Computed transverse speed of sound, mean nearest-neighbour distance, Poisson's ratio and bulk modulus, crystals of space group Immm

This table holds the transverse speed of sound, mean nearest-neighbour distance, Poisson's ratio and bulk modulus of 11 crystals of space group Immm, calculated with PET-OMat-S in UPET.

| crystal | transverse speed of sound (km/s) | mean nearest-neighbour distance (Å) | Poisson's ratio | bulk modulus (GPa) |
|---|---|---|---|---|
| GaIn2As2P | 1.97 | 2.694 | 0.325 | 60.5 |
| Pt2Os | 2.38 | 2.714 | 0.314 | 283.2 |
| Ni2Pd | 2.60 | 2.542 | 0.338 | 186.2 |
| Al3CoNiRh | 2.78 | 2.498 | 0.362 | 170.1 |
| Ni6Pd | 2.94 | 2.464 | 0.316 | 194.9 |
| SrY2CoO5 | 3.14 | 2.212 | 0.290 | 111.0 |
| CaMg3H8 | 3.75 | 1.973 | 0.298 | 43.8 |
| Hf3Ti4N7 | 3.94 | 2.157 | 0.262 | 252.9 |
| NbV2SnO8 | 4.10 | 2.004 | 0.287 | 179.3 |
| Zr3CN2 | 4.62 | 2.308 | 0.236 | 232.9 |
| MgScB4 | 7.23 | 2.021 | 0.123 | 164.4 |

On the whole, the mean nearest-neighbour distance is smaller where the transverse speed of sound is higher. I note Zr3CN2 against CaMg3H8 as an exception: the transverse speed of sound is 4.62 km/s vs. 3.75 km/s, so the transverse speed of sound of Zr3CN2 is higher, while its mean nearest-neighbour distance, 2.308 Å, is larger than the 1.973 Å I get for CaMg3H8.